## Results for point defects in crystals that contain nitrogen: substitution energy and change in volume per atom

The following table holds 14 point defects in crystals that contain nitrogen together with their substitution energy and change in volume per atom, all calculated by me with SevenNet-0 in SevenNet 0.13.0.

```json
[
  {"crystal": "InN", "crystal structure": "wurtzite", "defect": "Zr-doped, cell of 36 atoms", "substitution energy (eV)": -3.14, "change in volume (%)": -0.24},
  {"crystal": "YSc2InN4", "crystal structure": "Pmmm", "defect": "O-doped, cell of 32 atoms", "substitution energy (eV)": -2.60, "change in volume (%)": -0.05},
  {"crystal": "ZrTiCN", "crystal structure": "R3m", "defect": "O-doped, cell of 28 atoms", "substitution energy (eV)": -1.98, "change in volume (%)": 0.46},
  {"crystal": "WN", "crystal structure": "wurtzite", "defect": "Ta-doped, cell of 36 atoms", "substitution energy (eV)": -1.58, "change in volume (%)": 0.54},
  {"crystal": "Cu3Ag3N2", "crystal structure": "P-4m2", "defect": "Cd-doped, cell of 32 atoms", "substitution energy (eV)": -0.26, "change in volume (%)": 0.22},
  {"crystal": "Sc2InN3", "crystal structure": "P-3m1", "defect": "Si-doped, +3% biaxial strain in the (0001) plane, cell of 24 atoms", "substitution energy (eV)": -0.26, "change in volume (%)": -2.35},
  {"crystal": "Al5InN6", "crystal structure": "P3m1", "defect": "Mg-doped, cell of 48 atoms", "substitution energy (eV)": 2.30, "change in volume (%)": 1.10},
  {"crystal": "Zr2Ti2CN3", "crystal structure": "R-3m", "defect": "H-doped, cell of 32 atoms", "substitution energy (eV)": 2.33, "change in volume (%)": -0.04},
  {"crystal": "NbN", "crystal structure": "WC type", "defect": "Cl-doped, cell of 36 atoms", "substitution energy (eV)": 3.25, "change in volume (%)": 1.93},
  {"crystal": "AlBN2", "crystal structure": "P3m1", "defect": "Fe-doped, −1.6% biaxial strain in the (0001) plane, cell of 36 atoms", "substitution energy (eV)": 3.32, "change in volume (%)": 0.57},
  {"crystal": "GaAlN2", "crystal structure": "R3m", "defect": "P-doped, cell of 28 atoms", "substitution energy (eV)": 3.47, "change in volume (%)": 5.33},
  {"crystal": "AlN", "crystal structure": "wurtzite", "defect": "C-doped, cell of 36 atoms", "substitution energy (eV)": 3.80, "change in volume (%)": 0.86},
  {"crystal": "Si5GeN8", "crystal structure": "Pm", "defect": "Se-doped, cell of 28 atoms", "substitution energy (eV)": 4.52, "change in volume (%)": 4.42},
  {"crystal": "TaN", "crystal structure": "WC type", "defect": "Bi-doped, cell of 36 atoms", "substitution energy (eV)": 5.87, "change in volume (%)": 2.50}
]
```

I find the highest substitution energy for Bi-doped TaN (5.87 eV) and the lowest for Zr-doped InN (-3.14 eV). Crystals with a larger change in volume per atom mostly have a higher substitution energy as well. One counterexample is Ta-doped WN compared with H-doped Zr2Ti2CN3. Its change in volume per atom is larger (0.54 % versus -0.04 %), while its substitution energy is lower (-1.58 eV versus 2.33 eV). I average the substitution energy separately: -0.93 eV for the 4 crystals that contain indium, and 2.27 eV for the rest. All defects here are neutral. Their energies refer to atoms exchanged with the pure elements.